For 18 crystals that contain sulfur, the formation energy, density and mean nearest-neighbour distance come from calculations with rev-vdW-DF2 in VASP 6.6.1. The table collects them.

| crystal | structure | formation energy (eV/atom) | density (g/cm³) | mean nearest-neighbour distance (Å) |
|---|---|---|---|---|
| Sn4Te6SeS | P3m1 | -0.07 | 6.324 | 2.994 |
| ZnCu3S4 | P4mm | -0.09 | 4.171 | 2.314 |
| MoSnTe3S | P3m1 | -0.17 | 6.636 | 2.795 |
| Bi3SbTe4S2 | Cm | -0.27 | 7.041 | 2.959 |
| Ge3PbTeSe2S | Pm | -0.28 | 6.070 | 2.590 |
| SnSeS | Pc | -0.33 | 4.398 | 2.489 |
| Sn4Se7S | R3m | -0.37 | 5.525 | 2.695 |
| ReMoSn2S8 | P3m1 | -0.39 | 5.344 | 2.508 |
| Pt2SeS3 | P3m1 | -0.44 | 7.894 | 2.428 |
| MgCuS2 | P4mm | -0.55 | 3.081 | 2.385 |
| Ga2Sn2S5 | P-3m1 | -0.55 | 4.692 | 2.617 |
| ReW3Se3S5 | P3m1 | -0.67 | 8.352 | 2.446 |
| VW3Se3S5 | P3m1 | -0.83 | 7.378 | 2.443 |
| NbW3S8 | Pm | -0.86 | 6.763 | 2.431 |
| Nb2WMoS8 | P-6m2 | -1.09 | 5.388 | 2.444 |
| TaMoS4 | P-3m1 | -1.10 | 6.022 | 2.443 |
| Zr2TiS6 | C2/m | -1.61 | 3.672 | 2.489 |
| Lu2S3 | Pnma | -2.16 | 7.390 | 2.708 |

ReW3Se3S5 has the highest density in the table, 8.352 g/cm³. MgCuS2 has the lowest, 3.081 g/cm³. The data give no clear trend between the mean nearest-neighbour distance and the density. Compare Pt2SeS3 (mean nearest-neighbour distance 2.428 Å, density 7.894 g/cm³) with Nb2WMoS8 (mean nearest-neighbour distance 2.444 Å, density 5.388 g/cm³). The mean nearest-neighbour distances nearly match, the densities do not.

Not every crystal here is known to exist. Some are only hypothetical, and the calculations cannot tell which can be made.